The table below lists the calculated lattice parameter a, minimum optical phonon frequency, density and maximum zone-centre phonon frequency without LO shift of 8 crystals of the WC type, obtained with PET-OMAD-S in UPET 0.3.1.

```
crystal   a (Å)  min. optical phonon at Γ (cm⁻¹)  density (g/cm³)  max. phonon at Γ, no LO shift (cm⁻¹)
ZrHf     3.1787                             77.4             10.1                                   142
LiMg     3.1078                            154.2              1.2                                   312
AlCu     2.7500                            166.7              5.7                                   305
YTe      4.0538                            164.4              6.4                                   186
TaN      2.9255                            496.2             15.2                                   534
VN       2.7088                            578.1              6.5                                   603
NbN      2.9354                            506.3              8.3                                   540
ZnHg     3.2585                             77.1             11.7                                   165
```

At one end of the range sits YTe, with a lattice parameter a of 4.0538 Å. At the other end is VN, with 2.7088 Å. In this set the minimum optical phonon frequency and the lattice parameter a pull in opposite directions: where the minimum optical phonon frequency is higher, the lattice parameter a is mostly smaller. YTe does not fit this tendency: its minimum optical phonon frequency is higher than that of ZrHf (164.4 cm⁻¹ against 77.4 cm⁻¹), yet its lattice parameter a is larger (4.0538 Å against 3.1787 Å). The minimum optical phonon frequency of AlCu, 166.7 cm⁻¹, is close to that of YTe, 164.4 cm⁻¹. Their lattice parameter a values, however, are clearly apart (2.7500 Å for AlCu and 4.0538 Å for YTe). Moving one element down its group does not shift the lattice parameter a the same way at every step, as the series VN 2.7088 Å, NbN 2.9354 Å, TaN 2.9255 Å shows.